For each of 14 films with (010) faces, the mean nearest-neighbour distance and surface energy were calculated with PET-MAD-S 1.6+D3(BJ), using UPET 0.3.1, and are entered in the table.

| crystal | crystal structure | film | mean nearest-neighbour distance (Å) | surface energy (J/m²) |
|---|---|---|---|---|
| In3AsP2(010) | Imm2 | 6.4 Å | 2.5476 | 0.893 |
| Cd2HgTe2Se(010) | Imm2 | 4.6 Å | 2.6870 | 0.316 |
| ScInN2(010) | Pna2_1 | 10.6 Å | 2.0768 | 1.821 |
| ZrHfSe4(010) | P2_1/m | 7.9 Å | 2.5570 | 0.969 |
| Li5AlO4(010) | Pmmn | 9.6 Å | 1.8121 | 1.410 |
| Lu2YN3(010) | Immm | 4.8 Å | 2.2508 | 1.548 |
| Al2Ga3InSb6(010) | Cm | 19.7 Å | 2.6566 | 0.727 |
| Cd2HgTe2S(010) | Imm2 | 8.9 Å | 2.6464 | 0.347 |
| Ba2LaNbO6(010) | C2/m | 12.3 Å | 2.1540 | 1.297 |
| Sc2InN3(010) | Immm | 6.8 Å | 2.2315 | 1.523 |
| LaNbO4(010) | C2/c | 5.7 Å | 1.9287 | 1.153 |
| GaAlAs2(010) | Cm | 10.0 Å | 2.4265 | 0.842 |
| ZnGeN2(010) | Pna2_1 | 13.0 Å | 1.8649 | 2.090 |
| BaGa2As2(010) | P2_1/c | 5.1 Å | 2.5661 | 0.823 |

There is a general tendency here for a larger mean nearest-neighbour distance to go with a lower surface energy. Compare Lu2YN3(010) with LaNbO4(010): Lu2YN3(010) has the larger mean nearest-neighbour distance (2.2508 Å against 1.9287 Å) but the higher surface energy (1.548 J/m² against 1.153 J/m²). Cd2HgTe2Se(010) has the largest mean nearest-neighbour distance, at 2.6870 Å. Li5AlO4(010) has the smallest, at 1.8121 Å.